## Table of maximum shift of a host atom and outward shift of the neighbours for germanium vacancies

The table below lists the maximum shift of a host atom and outward shift of the neighbours I have calculated so far for 9 germanium vacancies, using PBEsol in VASP 6.6.1.

| crystal | crystal structure | defect | max. shift of a host atom (Å) | mean outward shift of neighbours (Å) |
|---|---|---|---|---|
| Ge | P6_3/mmc | Ge vacancy (site 1 of 2), cell of 31 atoms | 0.493 | -0.320 |
| GePb | zinc blende | Ge vacancy, cell of 31 atoms | 0.483 | -0.483 |
| Ge7Sn3 | R3m | Ge vacancy (site 2 of 7), cell of 29 atoms | 0.471 | -0.362 |
| SiGe3Sn2 | P3m1 | Ge vacancy (next to 1 Ge and 3 Sn), cell of 23 atoms | 0.376 | -0.357 |
| SiGeO4 | P-42_1m | Ge vacancy, cell of 23 atoms | 0.111 | 0.083 |
| Ge2SiN4 | Cc | Ge vacancy (site 1 of 2), cell of 27 atoms | 0.102 | -0.018 |
| Mn3Ge | Cu3Au type | Ge vacancy, cell of 31 atoms | 0.074 | -0.074 |
| Ti2Pt2SiGe | R3m | Ge vacancy, cell of 23 atoms | 0.061 | 0.030 |
| GeTe | rock salt | Ge vacancy, cell of 31 atoms | 0.038 | 0.005 |

Broadly, a crystal with a larger maximum shift of a host atom has a smaller outward shift of the neighbours in these results. The trend fails for the Ge vacancy in Ge and the Ge vacancy in Ge7Sn3. The Ge vacancy in Ge leads in maximum shift of a host atom, 0.493 Å to 0.471 Å, and yet its outward shift of the neighbours of -0.320 Å is larger than the -0.362 Å of the Ge vacancy in Ge7Sn3. Another exception comes from the Ge vacancy in SiGeO4 and the Ge vacancy in Mn3Ge. Although the Ge vacancy in SiGeO4 has the larger maximum shift of a host atom of the two (0.111 Å versus 0.074 Å), its outward shift of the neighbours (0.083 Å) is larger than that of the Ge vacancy in Mn3Ge (-0.074 Å). I find the largest maximum shift of a host atom for the Ge vacancy in Ge, at 0.493 Å, and the smallest maximum shift of a host atom for the Ge vacancy in GeTe, at 0.038 Å.